Volumes per atom of crystals that contain indium

Using LDA in the unnamed plane-wave code, we calculated the volumes per atom of 8 crystals that contain indium, and the results are listed below. For mean atomic mass, the formula is all that is needed, so this column is not a calculated property.

```
crystal     structure  mean atomic mass (u)  volume per atom (Å³)
Sc2AlInO6          R3                 32.77                  10.6
Na3InO2          Pmmm                 35.96                  16.1
In2CdGeO6       P-6m2                 51.07                  12.6
Al2In4PN5        P3m1                 51.19                  14.9
InNiCuPd         Pmmm                 85.87                  13.4
InCo4Sn2Sb     I4/mmm                 88.72                  16.1
AlGa2InSb4         Pm                 96.04                  29.3
Zr2InAg          P4mm                101.28                  20.2
```

For volume per atom, the extremes are AlGa2InSb4 (29.3 Å³), with the largest value, and Sc2AlInO6 (10.6 Å³), with the smallest value. On the whole, volume per atom and mean atomic mass go together here: where the volume per atom is larger, the mean atomic mass is usually higher too.

Exceptions exist. For Na3InO2, the volume per atom is 16.1 Å³ and the mean atomic mass 35.96 u, for InNiCuPd they are 13.4 Å³ and 85.87 u, so the volume per atom of Na3InO2 is larger while its mean atomic mass is lower. The 3 crystals that contain oxygen have a mean volume per atom of 13.1 Å³. The rest average 18.8 Å³.